# Computed surface energy, electron affinity, minimum direct gap and mean nearest-neighbour distance, films that contain phosphorus

This table collects surface energy, electron affinity, minimum direct gap and mean nearest-neighbour distance for 6 films that contain phosphorus, all obtained from RPBE calculations in SIESTA.

| crystal | crystal structure | film | surface energy (J/m²) | electron affinity (eV) | minimum direct gap (eV) | mean nearest-neighbour distance (Å) |
|---|---|---|---|---|---|---|
| ZnP2O6(001) | C2/c | 7.1 Å | 0.993 | 4.5 | 2.0 | 1.60 |
| GaAlP2(11-20) | R3m | 7.8 Å | 0.736 | 4.0 | 1.8 | 2.38 |
| InBP2(11-20) | R3m | 3.7 Å | 0.035 | 3.9 | 1.3 | 2.08 |
| Al2PN(11-20) | R3m | 3.4 Å | 0.401 | 2.9 | 2.8 | 1.95 |
| Ga3SbP2(010) | Imm2 | 12.2 Å | 0.643 | 3.7 | 0.7 | 2.47 |
| In3AsP2(010) | Imm2 | 6.4 Å | 0.529 | 4.2 | 1.0 | 2.62 |

Most crystals with a larger minimum direct gap show a smaller mean nearest-neighbour distance. Compare GaAlP2(11-20) and InBP2(11-20). The minimum direct gap is 1.8 eV for GaAlP2(11-20) and 1.3 eV for InBP2(11-20), and the mean nearest-neighbour distance is 2.38 Å for GaAlP2(11-20) and 2.08 Å for InBP2(11-20). The crystal with the larger minimum direct gap thus has the larger mean nearest-neighbour distance, against the tendency.